Computed ionisation energy and minimum direct gap of selected films with (110) faces

This entry collects calculated values of the ionisation energy and minimum direct gap for 12 films with (110) faces. All calculations were carried out in SIESTA at the PBE level.

| crystal | crystal structure | film | ionisation energy (eV) | minimum direct gap (eV) |
|---|---|---|---|---|
| YScN2(110) | P4/mmm | 4.7 Å | 2.6 | 0.38 |
| SrCaPBr(110) | P4/mmm | 6.1 Å | 3.2 | 1.14 |
| Al2Ga2PN3(110) | Fmm2 | 11.9 Å | 4.4 | 1.04 |
| Ge(110) | Ia-3 | 7.5 Å, H-capped | 4.5 | 0.55 |
| Pb2TeS(110) | P4/mmm | 12.6 Å | 4.6 | 0.71 |
| LaTaN2F2(110) | Cmc2_1 | 7.5 Å | 4.6 | 2.76 |
| SiSn(110) | zinc blende | 6.4 Å, H-capped | 4.7 | 1.58 |
| Cs2SnI4Br2(110) | Imm2 | 6.9 Å | 5.7 | 0.85 |
| ZnBeO2(110) | I-42d | 6.1 Å | 6.1 | 3.07 |
| BeSiN2(110) | I-42d | 10.1 Å | 6.1 | 2.53 |
| Ta2O5(110) | Cmmm | 7.4 Å | 6.6 | 3.01 |
| Sc2Si2O7(110) | C2/m | 5.1 Å | 6.8 | 3.61 |

For most pairs of crystals in the table, the one with the larger minimum direct gap also has the higher ionisation energy. An exception is SrCaPBr(110) compared with Pb2TeS(110): its minimum direct gap is larger, 1.14 eV against 0.71 eV, yet its ionisation energy, 3.2 eV, is lower than the 4.6 eV of Pb2TeS(110). The 3 crystals that contain oxygen have a mean minimum direct gap of 3.23 eV, against 1.28 eV for the remaining entries.